### Computed minimum direct gap, electron affinity and ionisation energy of sheets that contain zirconium

Listed below are 7 sheets that contain zirconium. For each, the minimum direct gap, electron affinity and ionisation energy were obtained by calculation with LDA in GPAW. The crystal structures had previously been relaxed with r2SCAN+D3(BJ).

| crystal | form | minimum direct gap (eV) | electron affinity (eV) | ionisation energy (eV) |
|---|---|---|---|---|
| ZrPbBr6 | 2 layers | 2.60 | 4.522 | 7.12 |
| ZrIN | 2 layers | 1.21 | 4.840 | 6.05 |
| ZrS3 | 2 layers | 1.04 | 5.158 | 6.13 |
| ZrHf2Se4S2 | 2 layers | 1.25 | 5.353 | 5.93 |
| ZrHf4Se10 | 2 layers | 0.83 | 5.378 | 5.74 |
| ZrHf2Se6 | 2 layers | 0.42 | 5.407 | 5.74 |
| ZrSn3S8 | single layer | 1.09 | 6.162 | 6.78 |

The minimum direct gap ranges from 0.42 eV for ZrHf2Se6 to 2.60 eV for ZrPbBr6. The minimum direct gap and the ionisation energy tend to rise together across the table. The tendency does not hold for ZrHf2Se4S2 and ZrS3. With a minimum direct gap of 1.25 eV, ZrHf2Se4S2 exceeds ZrS3 (1.04 eV), but the ionisation energy of ZrHf2Se4S2, 5.93 eV, is lower than that of ZrS3, 6.13 eV. The mean minimum direct gap is 0.83 eV over the 3 crystals that contain selenium and 1.49 eV over the remaining ones.